## Calculated ionisation energy, electron affinity, surface energy and maximum atomic spin moment of films that contain manganese

Each of the 9 films that contain manganese below is given with its ionisation energy, electron affinity, surface energy and maximum atomic spin moment. These were calculated with PBEsol in VASP 6.6.1.

```
crystal	crystal structure	film	ionisation energy (eV)	electron affinity (eV)	surface energy (J/m²)	max. spin moment of an atom (μB)
MnO2(001)	Pnma	9.3 Å	6.432	6.16	0.72	2.8
CaMnO3(100)	Pnma	7.9 Å	5.480	5.25	1.18	2.7
MnHgSeS(11-20)	P3m1	6.2 Å	4.914	4.66	0.33	4.2
MnZnS2(11-20)	P3m1	7.7 Å	5.013	4.54	0.48	4.3
MnSeO3(100)	Pnma	6.0 Å	5.174	4.37	0.45	4.4
MnZnSe2(11-20)	P3m1	4.0 Å	5.217	4.31	0.36	4.3
LiMnPO4(100)	I-4	12.1 Å	5.509	3.93	0.62	4.4
Ca2Ti2MnO8(110)	C2/m	15.6 Å	5.405	3.67	0.96	2.7
K2MnF4(001)	I4/mmm	13.1 Å	2.067	1.05	0.23	4.5
```

The mean maximum atomic spin moment is 3.4 μB for the 5 crystals that contain oxygen and 4.3 μB for the rest. In general, the higher the surface energy, the smaller the maximum atomic spin moment. LiMnPO4(100) and MnHgSeS(11-20) go against this. The surface energy of LiMnPO4(100) is higher, 0.62 J/m² against 0.33 J/m². Yet its maximum atomic spin moment is larger, 4.4 μB against 4.2 μB.